Data on films with (100) faces that contain arsenic: ionisation energy and minimum direct gap

Each of the 15 films with (100) faces that contain arsenic below appears with its ionisation energy and minimum direct gap, computed with PBEsol in Quantum ESPRESSO 7.5.

| crystal | crystal structure | film | ionisation energy (eV) | minimum direct gap (eV) |
|---|---|---|---|---|
| Al3AsP2(100) | – | 8 Å, As at the surface | 5.65 | 1.487 |
| Al2AsP(100) | Pmn2_1 | 7.9 Å | 5.58 | 1.197 |
| Al3As2P(100) | I-4m2 | 7.9 Å | 5.46 | 1.536 |
| AlGa4As4P(100) | Imm2 | 4.0 Å | 5.37 | 1.641 |
| Al2In3As5(100) | Imm2 | 4.2 Å | 5.34 | 1.596 |
| Ga2InAs2P(100) | Imm2 | 4.1 Å | 5.30 | 1.742 |
| Ga5As4P(100) | Imm2 | 4.0 Å | 5.29 | 1.587 |
| Al2Ga2In2As3P3(100) | – | 8 Å, P at the surface | 5.22 | 1.098 |
| Al2Ga2InAs5(100) | I-4m2 | 4.1 Å | 5.18 | 1.341 |
| Ga2AsP(100) | P-4m2 | 9.8 Å | 5.05 | 1.300 |
| In2BAs3(100) | Imm2 | 3.9 Å | 5.00 | 1.300 |
| Ga3SbAs2(100) | C2 | 6.2 Å | 4.97 | 0.205 |
| AlGa4As5(100) | I-4 | 18.0 Å | 4.95 | 1.023 |
| Ga3In2As4P(100) | I-4m2 | 8.2 Å | 4.92 | 1.025 |
| Ga3In2As5(100) | C2 | 13.8 Å | 4.71 | 0.853 |

Crystals with a larger minimum direct gap mostly have a higher ionisation energy as well. For Ga2InAs2P(100) and Al3AsP2(100), the tendency is reversed. Although Ga2InAs2P(100) has the larger minimum direct gap (1.742 eV against 1.487 eV), its ionisation energy of 5.30 eV is lower than that of Al3AsP2(100), 5.65 eV.